The table below lists the defect formation energy and outward shift of the neighbours of 10 lithium vacancies, calculated with MACE-MPA-0 in MACE 0.3.16.

| crystal | crystal structure | defect | defect formation energy (eV) | mean outward shift of neighbours (Å) |
|---|---|---|---|---|
| LiO | P6_3/mmc | Li vacancy (site 2 of 2), cell of 31 atoms | -0.10 | 0.03 |
| Li5Sn2 | R-3m | Li vacancy (next to 5 Li and 3 Sn), cell of 27 atoms | 0.36 | -0.16 |
| LiZn3 | P6_3/mmc | Li vacancy, cell of 23 atoms | 0.37 | -0.04 |
| Li | bcc | Li vacancy, cell of 31 atoms | 0.53 | -0.18 |
| Li5PCl2 | P2/m | Li vacancy (site 1 of 5), cell of 31 atoms | 1.59 | -0.09 |
| NaLiO | P6_3/mmc | Li vacancy, cell of 23 atoms | 2.11 | 0.09 |
| Li2TaNbS6 | R3 | Li vacancy (site 1 of 2), cell of 29 atoms | 2.53 | 0.02 |
| Li3Al2GaO6 | C2/m | Li vacancy (site 1 of 2), cell of 47 atoms | 3.54 | 0.06 |
| Li2TaNbO6 | R3 | Li vacancy (site 1 of 2), cell of 39 atoms | 3.78 | 0.09 |
| LiTaO3 | R-3 | Li vacancy, cell of 39 atoms | 4.13 | 0.09 |

Crystals with a larger outward shift of the neighbours mostly have a higher defect formation energy as well. One pair that goes against it is the Li vacancy in LiO (outward shift of the neighbours 0.03 Å, defect formation energy -0.10 eV) and the Li vacancy in Li (outward shift of the neighbours -0.18 Å, defect formation energy 0.53 eV). The Li vacancy in LiO has the larger outward shift of the neighbours, yet its defect formation energy is lower.